### Point defects in crystals that contain arsenic compared by change in volume per atom and maximum gap near the Fermi level

Here we collect calculated values of the change in volume per atom and maximum gap near the Fermi level for 9 point defects in crystals that contain arsenic. Every value comes from PBEsol calculations run in VASP 6.6.1.

| crystal | crystal structure | defect | change in volume (%) | max. gap near the Fermi level (eV) |
|---|---|---|---|---|
| GaAl3As4 | P-43m | Zn-doped, cell of 32 atoms | -0.198 | 1.212 |
| Al2SbAs | P-4m2 | 5% Hg | 0.578 | 0.439 |
| GaInAsP | Pmm2 | C-doped, cell of 32 atoms | -3.049 | 0.236 |
| GaAs | zinc blende | Si-doped, cell of 32 atoms | 0.373 | 0.362 |
| TiCdAsP | R3m | 25% O | -6.541 | 0.450 |
| Al3GaAs2P2 | Cm | Ge-doped, cell of 32 atoms | 0.102 | 1.258 |
| Al3InAs4 | P-43m | S-doped, cell of 32 atoms | -0.662 | 1.139 |
| KNaMg2As2 | Pmm2 | 12.5% Ge, −1.5% biaxial strain in the (100) plane | 0.274 | 0.739 |
| AlGaAsP | Pmm2 | 25% Se | 2.039 | 0.720 |

- The maximum gap near the Fermi level ranges from 0.236 eV for C-doped GaInAsP up to 1.258 eV for Ge-doped Al3GaAs2P2.
- The maximum gap near the Fermi level and the change in volume per atom show no obvious connection across these crystals.
- The 5 crystals that contain aluminium have a mean maximum gap near the Fermi level of 0.954 eV, the others a mean of 0.447 eV.